Transverse speed of sound, shear modulus and longitudinal speed of sound across crystals that contain phosphorus

This table holds transverse speed of sound, shear modulus and longitudinal speed of sound for 15 crystals that contain phosphorus. The values come from PET-OMAD-S calculations in UPET 0.3.1. No calculation enters the mean atomic mass, which follows from the formula. These results do not establish that each crystal can be made, and some of them exist only on paper.

```json
[
  {"crystal": "Ag6AsPTe8", "structure": "Pm", "transverse speed of sound (km/s)": 1.3, "mean atomic mass (u)": 110.9, "shear modulus (GPa)": 10.32, "longitudinal speed of sound (km/s)": 2.992},
  {"crystal": "In4Sb2AsP", "structure": "P-42m", "transverse speed of sound (km/s)": 2.0, "mean atomic mass (u)": 101.1, "shear modulus (GPa)": 21.80, "longitudinal speed of sound (km/s)": 3.752},
  {"crystal": "AlInSbP", "structure": "Pmm2", "transverse speed of sound (km/s)": 2.4, "mean atomic mass (u)": 73.6, "shear modulus (GPa)": 25.68, "longitudinal speed of sound (km/s)": 4.500},
  {"crystal": "Al2InBiP2", "structure": "Cm", "transverse speed of sound (km/s)": 2.4, "mean atomic mass (u)": 73.3, "shear modulus (GPa)": 28.80, "longitudinal speed of sound (km/s)": 4.519},
  {"crystal": "GaInAsP", "structure": "Pm", "transverse speed of sound (km/s)": 2.5, "mean atomic mass (u)": 72.6, "shear modulus (GPa)": 32.62, "longitudinal speed of sound (km/s)": 4.615},
  {"crystal": "SrCaPd4P4", "structure": "Cmmm", "transverse speed of sound (km/s)": 2.8, "mean atomic mass (u)": 67.7, "shear modulus (GPa)": 52.63, "longitudinal speed of sound (km/s)": 5.262},
  {"crystal": "Al2InAs2P", "structure": "I-4m2", "transverse speed of sound (km/s)": 2.8, "mean atomic mass (u)": 58.3, "shear modulus (GPa)": 31.56, "longitudinal speed of sound (km/s)": 5.171},
  {"crystal": "Sc4As3P", "structure": "Pm-3m", "transverse speed of sound (km/s)": 3.4, "mean atomic mass (u)": 54.4, "shear modulus (GPa)": 52.35, "longitudinal speed of sound (km/s)": 5.909},
  {"crystal": "Ag2AsPN4", "structure": "I-4", "transverse speed of sound (km/s)": 2.9, "mean atomic mass (u)": 47.2, "shear modulus (GPa)": 55.82, "longitudinal speed of sound (km/s)": 5.979},
  {"crystal": "Al4SbAsP2", "structure": "I-42m", "transverse speed of sound (km/s)": 3.3, "mean atomic mass (u)": 45.8, "shear modulus (GPa)": 36.30, "longitudinal speed of sound (km/s)": 5.965},
  {"crystal": "Ga3InB2P6", "structure": "P3m1", "transverse speed of sound (km/s)": 3.4, "mean atomic mass (u)": 44.3, "shear modulus (GPa)": 49.01, "longitudinal speed of sound (km/s)": 6.161},
  {"crystal": "Al2AsP", "structure": "P-4m2", "transverse speed of sound (km/s)": 3.5, "mean atomic mass (u)": 40.0, "shear modulus (GPa)": 38.52, "longitudinal speed of sound (km/s)": 6.444},
  {"crystal": "K4Mg4SbP3", "structure": "I4mm", "transverse speed of sound (km/s)": 2.7, "mean atomic mass (u)": 39.0, "shear modulus (GPa)": 17.74, "longitudinal speed of sound (km/s)": 4.535},
  {"crystal": "Al5InP6", "structure": "P31m", "transverse speed of sound (km/s)": 3.7, "mean atomic mass (u)": 36.3, "shear modulus (GPa)": 38.56, "longitudinal speed of sound (km/s)": 6.771},
  {"crystal": "AlBP2", "structure": "P-4m2", "transverse speed of sound (km/s)": 4.8, "mean atomic mass (u)": 24.9, "shear modulus (GPa)": 60.91, "longitudinal speed of sound (km/s)": 8.537}
]
```

- AlBP2 has the highest shear modulus in the table (60.91 GPa), and Ag6AsPTe8 has the lowest (10.32 GPa).
- Shear modulus and longitudinal speed of sound mostly rise together here.
- Compare SrCaPd4P4 and Al2AsP: the shear modulus is 52.63 GPa against 38.52 GPa, the longitudinal speed of sound 5.262 km/s against 6.444 km/s, so SrCaPd4P4 combines a higher shear modulus with a longitudinal speed of sound that is lower.
- Averaged over the 4 crystals that contain antimony, the shear modulus is 25.38 GPa. The remaining crystals average 41.01 GPa.